Runs with PET-OMat-S in UPET 0.3.1 give the mean nearest-neighbour distance and in-plane Young's modulus of 9 sheets that contain selenium shown below.

| crystal | mean nearest-neighbour distance (Å) | in-plane Young's modulus (N/m) |
|---|---|---|
| Ga6Te2Se3S | 2.480 | 61.19 |
| PtSe2 | 2.529 | 54.86 |
| VTeSe | 2.581 | 50.79 |
| Bi2Se3 | 2.925 | 49.96 |
| Ta3Se2S4 | 2.508 | 75.01 |
| BiSbTeSe2 | 2.927 | 45.86 |
| GaIn5Te2Se3S | 2.614 | 45.38 |
| In2TeSe | 2.781 | 41.59 |
| Sn2SeS | 2.663 | 27.15 |

Of all entries, Ta3Se2S4 has the highest in-plane Young's modulus, 75.01 N/m, and Sn2SeS the lowest, 27.15 N/m. As a rule, where the in-plane Young's modulus is higher, the mean nearest-neighbour distance is smaller. Compare BiSbTeSe2 with Sn2SeS: the in-plane Young's modulus of BiSbTeSe2 is higher at 45.86 N/m (against 27.15 N/m), but its mean nearest-neighbour distance of 2.927 Å is larger than the 2.663 Å of Sn2SeS.